## Calculated density of states near the Fermi level, mean nearest-neighbour distance and Fermi velocity for crystals that contain oxygen

This memo covers 8 crystals that contain oxygen. For each one the table gives density of states near the Fermi level, mean nearest-neighbour distance and Fermi velocity, as calculated with PBEsol in the unnamed code.

| crystal | DOS within 0.2 eV of the Fermi level (states/eV per atom) | mean nearest-neighbour distance (Å) | mean Fermi velocity (×10⁵ m/s) |
|---|---|---|---|
| PaSO (half-Heusler) | 1.40 | 2.58 | 1.4 |
| Sn2O (CdI2 type) | 0.43 | 2.48 | 9.2 |
| PrO2 (fluorite) | 2.61 | 2.32 | 0.5 |
| NaMoO2 (R-3m) | 0.26 | 2.16 | 6.3 |
| IrO2 (fluorite) | 0.47 | 2.12 | 4.6 |
| SrLiO2 (P4/mmm) | 0.84 | 2.11 | 2.4 |
| CaCoO2 (P4/mmm) | 0.74 | 2.01 | 2.8 |
| VSiO2 (R-3m) | 0.63 | 1.85 | 3.7 |

Sorting by Fermi velocity mostly sorts by density of states near the Fermi level in reverse: crystals with a higher Fermi velocity generally show a lower density of states near the Fermi level. Sn2O goes against this: its Fermi velocity is higher than that of NaMoO2 (9.2 ×10⁵ m/s against 6.3 ×10⁵ m/s), yet its density of states near the Fermi level is higher (0.43 states/eV per atom against 0.26 states/eV per atom). The density of states near the Fermi level is highest for PrO2, at 2.61 states/eV per atom, and lowest for NaMoO2, at 0.26 states/eV per atom.